# Computed band gap and effective electron mass of crystals of 5 elements

Using r2SCAN in the unnamed plane-wave code, we calculated the band gap and effective electron mass of 19 crystals of 5 elements, which the table below summarizes. Prior to these calculations, the structures were relaxed with PBEsol. Unlike the other columns, the mean atomic mass is derived from the formula rather than calculated.

| crystal | structure | mean atomic mass (u) | band gap (eV) | electron mass (mₑ) |
|---|---|---|---|---|
| YSc2GaSiO8 | Cm | 31.1 | 3.947 | 0.710 |
| Ba3SrZr2Hf2O12 | I4mm | 61.6 | 3.938 | 0.520 |
| LuScSiGeO7 | P1 | 39.3 | 5.224 | 0.507 |
| BaSrZrSnO6 | P4_2/m | 53.1 | 4.793 | 0.500 |
| Li4Zn2SiGeO8 | Pm | 24.2 | 4.165 | 0.429 |
| Al5In2Sb4AsP2 | Cm | 70.6 | 0.937 | 0.401 |
| Zn4AsPH2O10 | P1 | 29.4 | 3.443 | 0.400 |
| Li4Hg2SiGeO8 | Pm | 41.1 | 1.845 | 0.362 |
| YAl4Ga4InN10 | Pm | 36.5 | 1.705 | 0.340 |
| Mg4Si2GeSnN8 | P1 | 28.5 | 3.226 | 0.306 |
| Li4Cd2GeSnS8 | Pm | 43.8 | 2.634 | 0.300 |
| ScAlGa4In2O12 | P1 | 38.6 | 2.851 | 0.287 |
| Ba3SrZr2Pb2O12 | I4mm | 64.4 | 1.045 | 0.235 |
| Y4AlGaIn4N10 | Pm | 52.6 | 1.930 | 0.210 |
| Lu4AlGaIn4N10 | Pm | 69.8 | 1.854 | 0.186 |
| Al3Ga2InAs5P | Cm | 61.7 | 1.522 | 0.106 |
| AlGaIn2As3P | Cm | 72.8 | 0.990 | 0.074 |
| Zn2CdHgTe2Se2 | Pc | 107.1 | 0.681 | 0.073 |
| Al3Ga5InSb3As6 | P31m | 75.5 | 0.509 | 0.070 |

- The largest effective electron mass in the set belongs to YSc2GaSiO8, at 0.710 mₑ, while Al3Ga5InSb3As6 has the smallest effective electron mass, at 0.070 mₑ.
- The band gap mostly increases together with the effective electron mass.
- Al5In2Sb4AsP2 departs from this trend. Its effective electron mass is larger than that of Y4AlGaIn4N10 (0.401 mₑ against 0.210 mₑ), yet its band gap is smaller (0.937 eV against 1.930 eV).
- The effective electron mass of Al5In2Sb4AsP2 (0.401 mₑ) is close to that of Zn4AsPH2O10 (0.400 mₑ), whereas their band gap differs clearly, 0.937 eV compared with 3.443 eV.